The following table gives calculated ionisation energy, band gap, electron affinity and surface energy for 8 films with (11-20) faces that contain chlorine. The calculations used PBEsol as implemented in SIESTA.

| crystal | crystal structure | film | ionisation energy (eV) | band gap (eV) | electron affinity (eV) | surface energy (J/m²) |
|---|---|---|---|---|---|---|
| Li4BrCl3(11-20) | R-3m | 3.7 Å | 6.55 | 5.2 | 1.4 | 0.350 |
| Cs2TiBr3Cl3(11-20) | R3m | 14.8 Å | 6.37 | 1.7 | 4.7 | 0.119 |
| CuAgBrCl(11-20) | P3m1 | 6.0 Å | 5.75 | 1.8 | 4.0 | 0.082 |
| Cs3BrCl2(11-20) | P-3m1 | 9.9 Å | 5.05 | 4.4 | 0.7 | 0.225 |
| Na2HCl(11-20) | R-3m | 5.6 Å | 4.29 | 3.1 | 1.2 | 0.418 |
| Cs2TiPCl(11-20) | P-6m2 | 6.4 Å | 2.54 | 0.2 | 2.4 | 0.181 |
| RbBa2PCl2(11-20) | P-6m2 | 8.9 Å | 2.16 | 1.2 | 0.9 | 0.512 |
| Ca2NCl(11-20) | P-3m1 | 3.6 Å | 2.03 | 1.3 | 0.7 | 0.785 |

Crystals with a higher ionisation energy generally have a larger band gap as well. Cs2TiBr3Cl3(11-20) has a higher ionisation energy than Cs3BrCl2(11-20) (6.37 eV against 5.05 eV), yet its band gap is smaller, at 1.7 eV against 4.4 eV. Of the entries, 4 contain bromine. Their ionisation energy averages 5.93 eV, against 2.75 eV for the others. Among the crystals listed, Li4BrCl3(11-20) has the highest ionisation energy, at 6.55 eV, and Ca2NCl(11-20) the lowest ionisation energy, at 2.03 eV.